Crystals that contain hafnium: calculated elastic constant C44, mean nearest-neighbour distance and minimum optical phonon frequency

Collected here are the elastic constant C44, mean nearest-neighbour distance and minimum optical phonon frequency of 9 crystals that contain hafnium. None of the values is taken from experiment, since each was obtained in a PET-MAD-S 1.6 calculation with UPET.

| crystal | structure | C44 (GPa) | mean nearest-neighbour distance (Å) | min. optical phonon at Γ (cm⁻¹) |
|---|---|---|---|---|
| SrHfCl2 | P-3m1 | 34.8 | 2.8197 | 61.45 |
| HfTaZnPt | P4mm | 35.7 | 2.7926 | 77.95 |
| ZrHf4CN4 | R3m | 176.9 | 2.2690 | 75.04 |
| HfMo3N4 | P-3m1 | 232.5 | 2.1954 | 105.82 |
| Hf2VN3 | P-3m1 | 181.8 | 2.1804 | 99.64 |
| HfTiNbN3 | I4mm | 87.2 | 2.1453 | 105.15 |
| HfTi2MoN4 | P3m1 | 152.9 | 2.1374 | 115.28 |
| HfTi2CN2 | I4mm | 137.5 | 2.1180 | 142.58 |
| HfNbVN3 | I4mm | 76.2 | 2.1067 | 114.24 |

Of all the crystals listed, HfTi2CN2 shows the highest minimum optical phonon frequency (142.58 cm⁻¹) and SrHfCl2 the lowest (61.45 cm⁻¹). As a rule, though not without exceptions, the crystals with a larger mean nearest-neighbour distance are those with a lower minimum optical phonon frequency. One pair that departs from this trend is HfTaZnPt and ZrHf4CN4. Although the mean nearest-neighbour distance of HfTaZnPt is larger (2.7926 Å compared with 2.2690 Å), its minimum optical phonon frequency of 77.95 cm⁻¹ is higher than the 75.04 cm⁻¹ found for ZrHf4CN4. Averaged over the 3 crystals that contain titanium, the minimum optical phonon frequency comes to 121.00 cm⁻¹, compared with 89.02 cm⁻¹ for the others. HfTiNbN3 and HfTi2CN2 have nearly the same mean nearest-neighbour distance, 2.1453 Å and 2.1180 Å, but clearly different values of minimum optical phonon frequency, namely 105.15 cm⁻¹ and 142.58 cm⁻¹.